Electronic permittivity, Poisson's ratio, longitudinal speed of sound and bulk modulus of crystals that contain oxygen

This table gives calculated values of the electronic permittivity, Poisson's ratio, longitudinal speed of sound and bulk modulus for 6 crystals that contain oxygen. All calculations were carried out with PBE in VASP.

```
crystal     structure  electronic relative permittivity  Poisson's ratio  longitudinal speed of sound (km/s)  bulk modulus (GPa)
Na2BiSbO6          R3                              3.96           0.2981                                 4.4                64.0
LuGaO3            R3c                              4.50           0.2989                                 5.2               136.9
MgZnSn2O6          R3                              4.35           0.3198                                 6.1               141.4
NaLiNb2O4       P-3m1                              8.35           0.2330                                 7.1               151.6
LuNbSi2O8       I-4m2                              4.53           0.2929                                 7.6               196.7
HfTiSiGeO8      I-4m2                              5.10           0.3078                                 7.6               209.1
```

On the whole, the bulk modulus is higher where the electronic permittivity is higher. Compare LuGaO3 with MgZnSn2O6: LuGaO3 has the higher electronic permittivity (4.50 against 4.35) but the lower bulk modulus (136.9 GPa against 141.4 GPa).